## On the lattice parameter a and band gap of crystals of space group I-42d that contain tellurium

Calculations with PBE in GPAW provide the lattice parameter a and band gap of 9 crystals of space group I-42d that contain tellurium, which are set out in the table below.

```
crystal  a (Å)  band gap (eV)
SiTe2    6.501          1.056
LiAlTe2  6.418          2.457
LiGaTe2  6.407          1.626
AlAgTe2  6.398          1.039
ZnCdTe2  6.394          0.821
GaAgTe2  6.392          0.198
InCuTe2  6.282          0.000
GaCuTe2  6.093          0.203
AlCuTe2  6.089          1.028
```

Of all the crystals listed, SiTe2 shows the largest lattice parameter a (6.501 Å), while the smallest lattice parameter a belongs to AlCuTe2 (6.089 Å). As a rough tendency, rather than a strict rule, the band gap is larger for those crystals whose lattice parameter a is larger. The comparison between GaAgTe2 and AlCuTe2 does not fit this picture. The lattice parameter a of GaAgTe2 is 6.392 Å, larger than the 6.089 Å of AlCuTe2, but the band gap of GaAgTe2 is smaller, at 0.198 eV compared with 1.028 eV. Taken as a group, the 3 crystals that contain copper show a mean lattice parameter a of 6.155 Å, compared with 6.418 Å for the others.